Bismuth-doped crystals that contain sulfur: substitution energy, distance to the site's neighbours and change in volume per atom

The table holds 11 bismuth-doped crystals that contain sulfur with their substitution energy, distance to the site's neighbours and change in volume per atom, all calculated with PBE+D3(BJ) using VASP 6.6.1.

| crystal | crystal structure | defect | substitution energy (eV) | mean distance to neighbours (Å) | change in volume (%) |
|---|---|---|---|---|---|
| VW2MoS8 | Pmm2 | Bi-doped, cell of 24 atoms | 5.18 | 2.615 | 5.7 |
| WMo3S8 | Pmm2 | Bi-doped, cell of 24 atoms | 6.31 | 2.618 | 5.1 |
| WMo2S6 | Cm | Bi-doped, cell of 27 atoms | 5.88 | 2.661 | 5.1 |
| TaWSe2S2 | P3m1 | Bi-doped, cell of 36 atoms | 4.56 | 2.785 | 2.6 |
| W2Mo2Se5S3 | P3m1 | Bi-doped, cell of 36 atoms | 5.13 | 2.795 | 3.2 |
| TiPtTe3S | Pm | Bi-doped, cell of 24 atoms | 0.24 | 2.848 | 0.2 |
| MoS2 | P6_3/mmc | Bi-doped, +3.6% biaxial strain in the (0001) plane, cell of 24 atoms | 2.34 | 2.862 | 2.3 |
| NbReTeS3 | P3m1 | Bi-doped, cell of 24 atoms | -0.08 | 2.927 | 0.8 |
| PtSnSe3S | P3m1 | Bi-doped, cell of 24 atoms | 1.40 | 2.947 | 2.1 |
| TaMoS4 | P-3m1 | Bi-doped, cell of 36 atoms | 1.82 | 3.008 | 0.8 |
| HfTeS | P3m1 | Bi-doped, cell of 27 atoms | 1.34 | 3.060 | -0.4 |

I get the smallest distance to the site's neighbours for Bi-doped VW2MoS8 (2.615 Å) and the largest distance to the site's neighbours for Bi-doped HfTeS (3.060 Å). On the whole the change in volume per atom falls as the distance to the site's neighbours rises, with some exceptions. Bi-doped PtSnSe3S and Bi-doped TiPtTe3S do not fit the trend: distance to the site's neighbours 2.947 Å against 2.848 Å, yet change in volume per atom 2.1 % against 0.2 %, so the change in volume per atom of Bi-doped PtSnSe3S is larger. I split the table: the 5 crystals that contain tungsten average 2.695 Å in distance to the site's neighbours, the remaining ones 2.942 Å.